Point defects in crystals that contain oxygen, computed substitution energy, distance to the site's neighbours and maximum gap near the Fermi level

This table holds substitution energy, distance to the site's neighbours and maximum gap near the Fermi level for 10 point defects in crystals that contain oxygen, all calculated in the unnamed plane-wave code at the LDA level.

```
crystal     crystal structure                                                                defect  substitution energy (eV)  mean distance to neighbours (Å)  max. gap near the Fermi level (eV)
ZrTiO4                  I-4m2     Ta-doped, −1% biaxial strain in the (001) plane, cell of 30 atoms                     0.771                           1.9729                                2.85
AlGaBi2O6                  R3                                            Mg-doped, cell of 40 atoms                    -1.256                           2.1956                                3.19
HfMnO3                    R3c                                            Au-doped, cell of 40 atoms                     2.587                           2.5579                                0.99
SrTiO3       cubic perovskite                                            Ga-doped, cell of 40 atoms                     5.799                           1.9495                                1.94
ScAlGaInO6                 R3                                            Zr-doped, cell of 40 atoms                     1.826                           2.1124                                3.15
Cd2SnO4                  Pbam                                            Al-doped, cell of 28 atoms                    -1.291                           1.9405                                0.79
SiO2                 P4_2/mnm                                             N-doped, cell of 24 atoms                     4.919                           1.7862                                4.99
La2O3                    C2/m  N-doped, −2.4% biaxial strain in the (10-10) plane, cell of 40 atoms                     5.838                           2.3877                                2.90
BaTiO3                   Amm2                                            Sr-doped, cell of 40 atoms                    -0.121                           2.7517                                2.02
LaYO3                   P-3m1                                            Cl-doped, cell of 30 atoms                     4.949                           2.5915                                3.46
```

Distance to the site's neighbours and substitution energy show no clear relation in this table. Sr-doped BaTiO3 has the largest distance to the site's neighbours, 2.7517 Å. N-doped SiO2 has the smallest, 1.7862 Å. The distance to the site's neighbours of Ga-doped SrTiO3 and Al-doped Cd2SnO4 is almost equal, 1.9495 Å and 1.9405 Å. Their substitution energy differs clearly: 5.799 eV against -1.291 eV. Defects here carry no charge. Energies are given for atoms exchanged with the pure elements.